# Sheets that contain molybdenum: mean nearest-neighbour distance and layer spacing

For 6 sheets that contain molybdenum, the mean nearest-neighbour distance and layer spacing are given in the following table. The values were obtained from calculations with LDA in Quantum ESPRESSO.

```
crystal,form,mean nearest-neighbour distance (Å),layer spacing (Å)
MoTeSe,"parallel, Se over Te",2.5738,7.398
MoSe2,"turned 180°, Se over Se",2.5007,7.067
MoTe2,"parallel, Te over a hollow",2.7000,6.892
MoTeS,3 layers,2.4978,6.493
MoSeS,2 layers,2.4221,6.191
MoS2,3 layers,2.3791,6.029
```

In general, the mean nearest-neighbour distance tends to be larger where the layer spacing is larger. This is a tendency, not a strict rule. An exception to this tendency is formed by MoTeSe and MoTe2. The layer spacing of MoTeSe is larger (7.398 Å against 6.892 Å), yet its mean nearest-neighbour distance (2.5738 Å) is smaller than that of MoTe2 (2.7000 Å). The largest mean nearest-neighbour distance in the table is found for MoTe2 (2.7000 Å), and the smallest mean nearest-neighbour distance for MoS2 (2.3791 Å).